The table lists the band gaps of 12 crystals that contain hydrogen, calculated with LDA in GPAW 26.7.0. The structures were relaxed beforehand with PBE+D3(BJ), a different method. The mean atomic mass follows from the formula alone and was not calculated. With LDA, band gaps typically come out smaller than in measurements.

```
crystal	structure	mean atomic mass (u)	band gap (eV)
ScAuH4	Cmmm	41.0	0.0
GaAuH4	Cmmm	45.1	0.0
CaLuH2N	P-6m2	46.2	0.0
TaNbH2Se6	R3	75.0	0.0
ScHS2	Cmc2_1	27.5	0.9
LuAgH2F2	R3m	53.8	1.7
Li3AuH4O4	Cm	23.8	1.9
MgCdH4O4	C2/m	20.5	2.2
LiH2N	P-42_1m	5.7	3.8
CaMgH4O4	C2/m	13.2	3.9
NaBH4O4	P2_1/c	10.2	4.9
PH4F	P6_3mc	9.0	5.0
```

Where the mean atomic mass is higher, the band gap is usually smaller. LuAgH2F2 goes against this: its mean atomic mass is higher than that of ScAuH4 (53.8 u against 41.0 u), yet its band gap is larger (1.7 eV against 0.0 eV).